The electron affinity, minimum direct gap and ionisation energy shown below were computed for 10 films with (100) faces using HSE06@PBE in GPAW 26.7.0. The geometries were taken from an earlier relaxation with PBE.

| crystal | crystal structure | film | electron affinity (eV) | minimum direct gap (eV) | ionisation energy (eV) |
|---|---|---|---|---|---|
| HfO2(100) | P4_2/nmc | 9.0 Å | 1.488 | 4.9 | 6.248 |
| Sr2MgB2O6(100) | C2/m | 8.0 Å | 0.969 | 4.8 | 5.740 |
| ZrO2(100) | P4_2/nmc | 5.4 Å | 1.615 | 4.5 | 6.118 |
| CaH2(100) | Pnma | 11.8 Å | 1.661 | 4.5 | 5.942 |
| Nb2O5(100) | C2/m | 12.9 Å | 3.568 | 4.3 | 7.064 |
| LaNbSi2O8(100) | I-4m2 | 10.4 Å | 3.841 | 4.3 | 8.104 |
| MgSiN2(100) | Pna2_1 | 13.3 Å | 2.223 | 3.6 | 5.709 |
| Rb2S3(100) | Cmc2_1 | 7.6 Å | 2.352 | 2.7 | 5.037 |
| AlIn2As3(100) | I-4m2 | 4.3 Å | 3.362 | 2.2 | 5.556 |
| Al3AsP2(100) | I-4m2 | 5.9 Å | 4.899 | 1.2 | 5.925 |

The electron affinity ranges from 0.969 eV for Sr2MgB2O6(100) to 4.899 eV for Al3AsP2(100). The minimum direct gap and the electron affinity broadly move in opposite directions: where the minimum direct gap is larger, the electron affinity is usually smaller. An example of an exception is provided by LaNbSi2O8(100) and Rb2S3(100). The minimum direct gap is larger for LaNbSi2O8(100) (4.3 eV) than for Rb2S3(100) (2.7 eV), but the electron affinity is larger for LaNbSi2O8(100), at 3.841 eV against 2.352 eV.